### Calculated net spin moment per atom and density of states near the Fermi level of crystals of two elements

The following values of the net spin moment per atom and density of states near the Fermi level refer to 9 crystals of two elements and were obtained from r2SCAN calculations performed with the unnamed code. The crystal structures had been relaxed with PBEsol before these calculations were performed. The column giving the mean atomic mass follows from the formula and therefore carries no computational uncertainty.

```
crystal  structure  mean atomic mass (u)  net moment per atom (μB)  DOS within 0.2 eV of the Fermi level (states/eV per atom)
Co2Cu         P2/m                    60                      1.23                                                       0.66
MnFe2        P-3m1                    56                      1.90                                                       0.82
FeP           Pnma                    43                      0.24                                                       0.27
AlFe     CsCl type                    41                      0.39                                                       1.02
CoPd          Pmmm                    83                      1.11                                                       0.79
NiPd     CsCl type                    83                      0.56                                                       0.93
Fe2Ni         C2/m                    57                      2.04                                                       0.69
Ti3Sn        Fm-3m                    66                      0.48                                                       0.52
Mn2P         P-62m                    47                      1.66                                                       0.63
```

At the upper end of the net spin moment per atom values stands Fe2Ni, with 2.04 μB. At the lower end stands FeP, with 0.24 μB. Within this table, the net spin moment per atom and the mean atomic mass show no clear relation to each other.